Maximum zone-centre phonon frequency without LO shift and shear modulus across crystals of space group C2/m

Table of maximum zone-centre phonon frequency without LO shift and shear modulus for 18 crystals of space group C2/m. The calculations were done in UPET with PET-OMAD-S.

| crystal | max. phonon at Γ, no LO shift (cm⁻¹) | shear modulus (GPa) |
|---|---|---|
| WMo5N6 | 629.07 | 203 |
| Hf2TaC3 | 699.59 | 174 |
| HfTa4C5 | 674.32 | 161 |
| Sc5AlN6 | 680.46 | 160 |
| Ta5NbC6 | 695.64 | 154 |
| Ti6C5 | 726.16 | 150 |
| TiNbN2 | 629.07 | 124 |
| W3Mo5 | 246.91 | 103 |
| Hf2Ru5N7 | 589.66 | 98 |
| NbP2 | 396.27 | 89 |
| TiAl4Mo | 418.68 | 79 |
| Ta2WMo2 | 228.61 | 76 |
| Al3Cu4 | 329.52 | 47 |
| Sr3Hf3Al16 | 394.50 | 38 |
| Cu3Au4PdSn4 | 193.75 | 27 |
| CuAu3Sn4 | 203.64 | 25 |
| SnPb5Se2S4 | 202.61 | 25 |
| Sb4Te3Se3 | 179.98 | 17 |

Of all crystals in the table, Ti6C5 has the highest maximum zone-centre phonon frequency without LO shift (726.16 cm⁻¹) and Sb4Te3Se3 the lowest maximum zone-centre phonon frequency without LO shift (179.98 cm⁻¹). Roughly speaking, maximum zone-centre phonon frequency without LO shift follows shear modulus: a higher shear modulus mostly goes with a higher maximum zone-centre phonon frequency without LO shift. Not every pair follows it. For WMo5N6 the shear modulus is 203 GPa and for Ti6C5 it is 150 GPa, but the maximum zone-centre phonon frequency without LO shift of WMo5N6 (629.07 cm⁻¹) is lower than that of Ti6C5 (726.16 cm⁻¹).